**Calculated band gap, surface energy and ionisation energy for a set of films with (11-20) faces**

The table lists 7 films with (11-20) faces. For each, the band gap, surface energy and ionisation energy come from PBEsol calculations run in SIESTA.

```json
[
  {"crystal": "ScInN2(11-20)", "crystal structure": "R-3m", "film": "9.8 Å", "band gap (eV)": 0.5, "surface energy (J/m²)": 2.263, "ionisation energy (eV)": 4.066},
  {"crystal": "Al2Ga3P5(11-20)", "crystal structure": "R3m", "film": "7.7 Å", "band gap (eV)": 1.2, "surface energy (J/m²)": 0.956, "ionisation energy (eV)": 5.369},
  {"crystal": "ZnCdO2(11-20)", "crystal structure": "R3m", "film": "10.1 Å", "band gap (eV)": 0.8, "surface energy (J/m²)": 0.916, "ionisation energy (eV)": 5.621},
  {"crystal": "Al2GaAs2P(11-20)", "crystal structure": "P3m1", "film": "5.9 Å", "band gap (eV)": 0.3, "surface energy (J/m²)": 0.904, "ionisation energy (eV)": 5.264},
  {"crystal": "Al4SbAs2P(11-20)", "crystal structure": "R3m", "film": "10.2 Å", "band gap (eV)": 0.4, "surface energy (J/m²)": 0.752, "ionisation energy (eV)": 4.880},
  {"crystal": "MgCdS2(11-20)", "crystal structure": "P3m1", "film": "6.2 Å", "band gap (eV)": 2.7, "surface energy (J/m²)": 0.575, "ionisation energy (eV)": 6.098},
  {"crystal": "CsAsF6(11-20)", "crystal structure": "R-3", "film": "7.4 Å", "band gap (eV)": 4.9, "surface energy (J/m²)": 0.105, "ionisation energy (eV)": 9.178}
]
```

The band gap ranges from 0.3 eV for Al2GaAs2P(11-20) to 4.9 eV for CsAsF6(11-20). In most cases, the crystal with the larger band gap also has the higher ionisation energy. ScInN2(11-20) and Al2GaAs2P(11-20) go against this. The band gap of ScInN2(11-20) is larger (0.5 eV against 0.3 eV), but its ionisation energy is lower (4.066 eV against 5.264 eV). Averaged over the 3 crystals that contain phosphorus, the band gap is 0.6 eV, against 2.2 eV for the rest.